Below are the shear modulus and elastic constant C11 of 15 crystals that contain barium. They were calculated, not measured. The method was PBEsol, and the program was VASP 6.6.1. The mean atomic mass is not a result of the calculations. It follows from the formula.

```json
[
  {"crystal": "BaSnF6 (R-3m)", "shear modulus (GPa)": 22.58, "mean atomic mass (u)": 46.25, "C11 (GPa)": 89.5},
  {"crystal": "BaCrO3 (cubic perovskite)", "shear modulus (GPa)": 87.82, "mean atomic mass (u)": 47.46, "C11 (GPa)": 244.5},
  {"crystal": "BaZrO3 (cubic perovskite)", "shear modulus (GPa)": 98.26, "mean atomic mass (u)": 55.31, "C11 (GPa)": 322.6},
  {"crystal": "BaGaSiH (P3m1)", "shear modulus (GPa)": 42.27, "mean atomic mass (u)": 59.04, "C11 (GPa)": 135.3},
  {"crystal": "Ba2ScTaO6 (P4/mmm)", "shear modulus (GPa)": 100.37, "mean atomic mass (u)": 59.66, "C11 (GPa)": 334.8},
  {"crystal": "Ba2ZrPbO6 (P4/mmm)", "shear modulus (GPa)": 81.98, "mean atomic mass (u)": 66.91, "C11 (GPa)": 276.8},
  {"crystal": "Ba2SnPbO6 (Fm-3m)", "shear modulus (GPa)": 79.38, "mean atomic mass (u)": 69.66, "C11 (GPa)": 253.9},
  {"crystal": "Ba2HgTeO6 (Fm-3m)", "shear modulus (GPa)": 33.29, "mean atomic mass (u)": 69.88, "C11 (GPa)": 150.3},
  {"crystal": "BaWO3 (cubic perovskite)", "shear modulus (GPa)": 99.42, "mean atomic mass (u)": 73.83, "C11 (GPa)": 400.5},
  {"crystal": "BaPd2P2 (I4/mmm)", "shear modulus (GPa)": 51.79, "mean atomic mass (u)": 82.42, "C11 (GPa)": 165.8},
  {"crystal": "BaHfN2 (P4/nmm)", "shear modulus (GPa)": 43.06, "mean atomic mass (u)": 85.96, "C11 (GPa)": 176.2},
  {"crystal": "Ba3PN (Pm-3m)", "shear modulus (GPa)": 27.67, "mean atomic mass (u)": 91.39, "C11 (GPa)": 93.9},
  {"crystal": "Ba3PbS4 (Pm-3m)", "shear modulus (GPa)": 25.99, "mean atomic mass (u)": 93.43, "C11 (GPa)": 111.9},
  {"crystal": "Ba2Sb (I4/mmm)", "shear modulus (GPa)": 15.99, "mean atomic mass (u)": 132.14, "C11 (GPa)": 42.5},
  {"crystal": "BaAu2Se2 (I4/mmm)", "shear modulus (GPa)": 16.39, "mean atomic mass (u)": 137.84, "C11 (GPa)": 97.0}
]
```

Crystals with a higher shear modulus mostly have a higher elastic constant C11 as well. BaSnF6 and BaAu2Se2 go against this tendency. BaSnF6 has the higher shear modulus, 22.58 GPa against 16.39 GPa. Yet its elastic constant C11 is lower, 89.5 GPa against 97.0 GPa.

Not every crystal listed has necessarily been made. Some exist only on paper. Calculations of this kind cannot decide the question.